# Electron affinity, band gap and ionisation energy of films with (110) faces

The table below lists the electron affinity, band gap and ionisation energy of 8 films with (110) faces, calculated with LDA in VASP. The structures used here come from an earlier relaxation with PBE.

```
crystal    crystal structure    film  electron affinity (eV)  band gap (eV)  ionisation energy (eV)
GaP(110)         zinc blende   5.8 Å                    5.20           0.41                   5.606
SnS(110)                Pnma   3.8 Å                    4.55           0.93                   5.479
GeO2(110)             rutile  12.7 Å                    6.96           1.26                   8.220
InSb(110)        zinc blende   9.4 Å                    4.16           0.62                   4.783
InAs(110)        zinc blende  13.1 Å                    4.67           0.39                   5.062
MgTe(110)        zinc blende   6.9 Å                    3.62           2.26                   5.877
CdS(110)         zinc blende  14.6 Å                    4.95           1.23                   6.181
GaAs(110)        zinc blende   6.1 Å                    4.95           0.28                   5.233
```

MgTe(110) has the largest band gap in the table, at 2.26 eV, and GaAs(110) the smallest, at 0.28 eV. As a rule, the band gap and the ionisation energy go up together here, though not in every case. InSb(110) and GaAs(110) go against this: InSb(110) has a band gap of 0.62 eV and GaAs(110) one of 0.28 eV, but the ionisation energy is 4.783 eV for InSb(110) and 5.233 eV for GaAs(110), so that of InSb(110) is lower.